# Maximum atomic spin moment, degree of spin polarisation near the Fermi level and density of states near the Fermi level: results for crystals that contain cobalt

Below are 9 crystals that contain cobalt with their maximum atomic spin moment, degree of spin polarisation near the Fermi level and density of states near the Fermi level. We computed them with revPBE, using GPAW 26.7.0. The relaxed structures come from PBE. Unlike the other columns, the mean atomic mass follows directly from the formula.

\begin{tabular}{lrrrr}
\hline
crystal & max. spin moment of an atom (μB) & mean atomic mass (u) & degree of spin polarisation (\%) & DOS within 0.2 eV of the Fermi level (states/eV per atom) \\
\hline
MnCo2Pt (P4mm) & 3.2 & 92.0 & 15.6 & 1.1 \\
AlCoRuGe (P4mm) & 0.5 & 64.9 & 13.7 & 0.3 \\
CoF3 (R-3c) & 1.9 & 29.0 & 53.7 & 0.8 \\
Co2AgIr (P3m1) & 1.8 & 104.5 & 16.6 & 0.9 \\
Co2AgRh (P3m1) & 1.9 & 82.2 & 35.4 & 0.8 \\
InCo2Sb (P-6m2) & 0.9 & 88.6 & 31.4 & 0.8 \\
Fe3Co3Pt2 (P-4m2) & 2.8 & 91.8 & 61.5 & 1.0 \\
InFe2Co (P4/mmm) & 2.5 & 71.4 & 60.6 & 0.8 \\
TiCoCu2 (Pmmm) & 0.7 & 58.5 & 18.2 & 0.6 \\
\hline
\end{tabular}

Across the table, the maximum atomic spin moment ranges from 0.5 μB for AlCoRuGe to 3.2 μB for MnCo2Pt. Where the maximum atomic spin moment is larger, the density of states near the Fermi level is usually higher too. The trend fails for InFe2Co and Co2AgIr. InFe2Co has the larger maximum atomic spin moment of the two, 2.5 μB against 1.8 μB. Still, its density of states near the Fermi level is lower, at 0.8 states/eV per atom against 0.9 states/eV per atom.